We calculated the density, minimum optical phonon frequency and maximum zone-centre phonon frequency without LO shift of 9 crystals of space group I-4 with PBEsol, using Quantum ESPRESSO 7.5, and collected the results in the table.

| crystal | density (g/cm³) | min. optical phonon at Γ (cm⁻¹) | max. phonon at Γ, no LO shift (cm⁻¹) |
|---|---|---|---|
| GeSnSe4 | 4.933 | 39.62 | 278 |
| Ga2CdTe4 | 5.799 | 49.40 | 217 |
| ScHf2TaO8 | 9.120 | 75.97 | 795 |
| LiZnPS4 | 2.647 | 79.97 | 545 |
| Al2CdS4 | 3.160 | 87.10 | 445 |
| NbPS4 | 2.845 | 98.71 | 436 |
| ZnSO4 | 2.979 | 99.88 | 1086 |
| BPS4 | 2.538 | 132.55 | 674 |
| AlAsO4 | 2.790 | 136.86 | 937 |

In most cases a crystal with a higher minimum optical phonon frequency than another has a lower density. An exception is ZnSO4: its minimum optical phonon frequency is higher than that of LiZnPS4 (99.88 cm⁻¹ against 79.97 cm⁻¹), yet its density is higher (2.979 g/cm³ against 2.647 g/cm³). Likewise, ScHf2TaO8 has a higher minimum optical phonon frequency than GeSnSe4 (75.97 cm⁻¹ and 39.62 cm⁻¹), while its density is higher (9.120 g/cm³ and 4.933 g/cm³).